### Calculated minimum direct gaps of crystals that contain carbon

This table gives calculated minimum direct gaps for 7 crystals that contain carbon. The calculations used WC and were run in ABINIT. Before the calculations, each structure was relaxed with PBE. The mean atomic mass is not a calculated result. It follows from the formula.

\begin{tabular}{lrrr}
\hline
crystal & structure & mean atomic mass (u) & minimum direct gap (eV) \\
\hline
Si4SnC5 & P3m1 & 29 & 2.163 \\
Al4C3 & R-3m & 21 & 1.954 \\
TiSiC2 & P3m1 & 25 & 1.227 \\
HfSiC2 & R3m & 58 & 1.213 \\
HfSiC2 & P3m1 & 58 & 1.157 \\
Si9SnC2 & P3 & 33 & 1.090 \\
GeTe4C & C2 & 99 & 0.515 \\
\hline
\end{tabular}

Of all entries, Si4SnC5 has the largest minimum direct gap (2.163 eV) and GeTe4C the smallest minimum direct gap (0.515 eV). As a rule, a larger minimum direct gap comes with a lower mean atomic mass here, with some exceptions. HfSiC2 (R3m) and Si9SnC2 run the other way. The minimum direct gap of HfSiC2 (R3m), at 1.213 eV, is larger than the 1.090 eV of Si9SnC2, yet the mean atomic mass of HfSiC2 (R3m) is higher, at 58 u against 33 u. Compare TiSiC2 and HfSiC2 (R3m). Their minimum direct gap is nearly equal, 1.227 eV and 1.213 eV, while their mean atomic mass clearly differs, 25 u and 58 u.